The table lists the distance to the site's neighbours and change in volume per atom of 6 point defects in crystals that contain nickel, calculated with PET-OMAD-S in UPET 0.3.1.

```
crystal	crystal structure	defect	mean distance to neighbours (Å)	change in volume (%)
Ni2Si	Pnma	6.25% Au	2.63	3.24
NiSi	P2_13	25% In	2.57	10.40
NiSi2	I4/mmm	25% Au, −0.75% biaxial strain in the (001) plane	2.52	7.48
CoNiSi4	R-3m	Cu-doped, cell of 24 atoms	2.51	0.20
Ni7Si4	P-6m2	25% Ga	2.47	2.37
CoNi2Si6	P-3m1	25% Fe	2.30	-0.43
```

Ni2Si with 6.25% Au tops the table in distance to the site's neighbours with 2.63 Å, while CoNi2Si6 with 25% Fe is at the bottom with 2.30 Å. Where the change in volume per atom is larger, the distance to the site's neighbours is usually larger too. Not all crystals follow this. NiSi with 25% In has a larger change in volume per atom than Ni2Si with 6.25% Au (10.40 % against 3.24 %) but a smaller distance to the site's neighbours (2.57 Å against 2.63 Å).